The table lists band gap, lattice parameter a and formation energy for 8 crystals with the half-Heusler structure that contain arsenic. All values were calculated with r2SCAN in VASP.

| crystal | band gap (eV) | a (Å) | formation energy (eV/atom) |
|---|---|---|---|
| NaSrAs | 1.795 | 7.20 | −1.050 |
| TiIrAs | 1.123 | 5.91 | −0.988 |
| TiRhAs | 1.044 | 5.86 | −1.019 |
| ScPdAs | 0.564 | 6.10 | −1.152 |
| NaZnAs | 0.362 | 6.25 | −0.408 |
| HfIrAs | 0.000 | 6.09 | −1.035 |
| YPtAs | 0.000 | 6.39 | −1.283 |
| ZnHgAs | 0.000 | 6.47 | 0.236 |

No clear pattern links the lattice parameter a to the formation energy in this set. The formation energy ranges from −1.283 eV/atom for YPtAs to 0.236 eV/atom for ZnHgAs.